Crystals of three elements: density of states near the Fermi level and net spin moment per atom

Calculated density of states near the Fermi level and net spin moment per atom of 12 crystals of three elements. Method PBE, program VASP.

| crystal | structure | DOS within 0.2 eV of the Fermi level (states/eV per atom) | net moment per atom (μB) |
|---|---|---|---|
| GdCo2Ge2 | I4/mmm | 0.737 | 1.42 |
| Mn2PdRh | P4/mmm | 0.551 | 2.23 |
| DyPdBi | half-Heusler | 2.670 | 1.59 |
| EuAgO2 | R-3m | 1.014 | 1.50 |
| Al2CoNi | Cmcm | 0.670 | 0.10 |
| Co3Ni2W2 | I4mm | 1.061 | 0.72 |
| LuMnRh2 | Heusler | 0.469 | 1.10 |
| CaEuAl8 | Cmmm | 0.347 | 0.69 |
| Mn4Zn3Au | P4/mmm | 0.618 | 1.73 |
| NaCeO2 | I4_1/amd | 0.785 | 0.25 |
| TiCrO3 | R32 | 0.816 | 0.06 |
| MnPdPt2 | P4mm | 1.116 | 1.02 |

Of all entries, Mn2PdRh has the largest net spin moment per atom and TiCrO3 the smallest net spin moment per atom, with 2.23 μB and 0.06 μB. Between density of states near the Fermi level and net spin moment per atom there is no clear trend in these data. The 3 crystals that contain palladium have a mean net spin moment per atom of 1.61 μB, the others 0.84 μB.